Below are 9 point defects in crystals that contain aluminium with their outward shift of the neighbours, defect formation energy, maximum shift of a host atom and gap between filled and empty levels. I computed every value in the unnamed code at the r2SCAN level.

| crystal | crystal structure | defect | mean outward shift of neighbours (Å) | defect formation energy (eV) | max. shift of a host atom (Å) | gap between filled and empty levels (eV) |
|---|---|---|---|---|---|---|
| YAlO3 | Pnma | O vacancy (4-fold site), cell of 39 atoms | -0.005 | 7.082 | 0.040 | 2.98 |
| AlGaIn2N4 | P3m1 | Al-on-Ga antisite, cell of 32 atoms | -0.047 | -1.803 | 0.049 | 1.10 |
| Al2Ga3Sb4As | Imm2 | Ga-on-Al antisite (next to 2 As and 2 Sb), cell of 50 atoms | -0.002 | 0.209 | 0.007 | 0.65 |
| AlIn5Sb6 | Pmm2 | Al-on-In antisite (site 2 of 3), cell of 24 atoms | -0.123 | 0.005 | 0.126 | 0.37 |
| Al2SbAs | P3m1 | As-on-Al antisite (site 6 of 6), cell of 48 atoms | 0.132 | 1.811 | 0.238 | 0.24 |
| Al2In5P5N2 | Imm2 | In-on-Al antisite (next to 4 P), cell of 28 atoms | 0.141 | 0.907 | 0.148 | 0.18 |
| Al5GaAs2P4 | P3m1 | Al-on-As antisite (next to 4 Al), cell of 36 atoms | 0.085 | 4.237 | 0.197 | 0.00 |
| Sc3AlGaN5 | Cm | N vacancy (next to 1 Al and 5 Sc), cell of 29 atoms | 0.067 | 4.314 | 0.100 | 0.00 |
| Al3Ga4Sb7 | R3m | Sb vacancy (site 3 of 7), cell of 41 atoms | -0.501 | 3.824 | 0.826 | 0.00 |

I see a tendency for crystals with a larger maximum shift of a host atom to have a smaller gap between filled and empty levels, with some exceptions. Compare the As-on-Al antisite in Al2SbAs with the N vacancy in Sc3AlGaN5. With 0.238 Å against 0.100 Å, the As-on-Al antisite in Al2SbAs has a larger maximum shift of a host atom, yet its gap between filled and empty levels of 0.24 eV is larger than the 0.00 eV of the N vacancy in Sc3AlGaN5. I treat every defect as neutral, and the energies are given for exchange of atoms with the pure elements.